## Band gaps of crystals that contain nitrogen

For this table I ran GPAW 26.7.0 with PBEsol on 13 crystals that contain nitrogen and took their band gaps from the output. The crystal structures I started from were relaxed with PBE. The mean atomic mass is not something I calculated. It follows directly from the formula.

| crystal | structure | mean atomic mass (u) | band gap (eV) |
|---|---|---|---|
| HgSiBiN | P3m1 | 112.9 | 0.00 |
| Ta2CN | Pmmm | 97.0 | 0.00 |
| TaNbN2 | P-6m2 | 75.5 | 0.00 |
| YIn4N5 | I4/m | 61.8 | 0.36 |
| NbMoN2 | P-6m2 | 54.2 | 0.00 |
| MnMo3N4 | P2/m | 49.9 | 0.00 |
| Y2ScAsN4 | Pmm2 | 44.2 | 0.21 |
| Al2GaInN4 | Cm | 36.8 | 1.54 |
| AlGaPN | P-6m2 | 35.4 | 0.00 |
| Al3Ga5N8 | Cm | 33.9 | 2.48 |
| Sc4AlGaN6 | Pmmm | 30.0 | 0.61 |
| MgSiN2 | P3m1 | 20.1 | 1.49 |
| BN | wurtzite | 12.4 | 5.29 |

I see a general trend: a larger band gap usually comes with a lower mean atomic mass. One case that goes against this is YIn4N5 and AlGaPN: YIn4N5 has the larger band gap of the two (0.36 eV against 0.00 eV), yet its mean atomic mass of 61.8 u is higher than the 35.4 u of AlGaPN.